Crystals of space group P-4m2: density and band gap from calculation

We calculated the density and band gap of 11 crystals of space group P-4m2 using vdW-DF-cx as implemented in SIESTA. The table below collects the values.

| crystal | density (g/cm³) | band gap (eV) |
|---|---|---|
| Ge2SnPb | 6.272 | 0.0 |
| RbVCuN2 | 4.760 | 0.0 |
| GaTlSb2 | 6.393 | 0.0 |
| Si2GeSn | 4.149 | 0.2 |
| Si3Sn | 3.525 | 0.2 |
| Al3CuP2Te2 | 3.963 | 0.6 |
| AgGaS2 | 4.659 | 0.7 |
| Cd2SeS | 5.123 | 0.8 |
| CdZnS2 | 4.565 | 1.6 |
| HfTi3O8 | 6.179 | 2.3 |
| ZrHfO4 | 8.294 | 4.2 |

No crystal in the table exceeded the density of ZrHfO4, which came to 8.294 g/cm³, and none fell below the 3.525 g/cm³ of Si3Sn. In this table, the band gap and the density showed no clear relation to each other.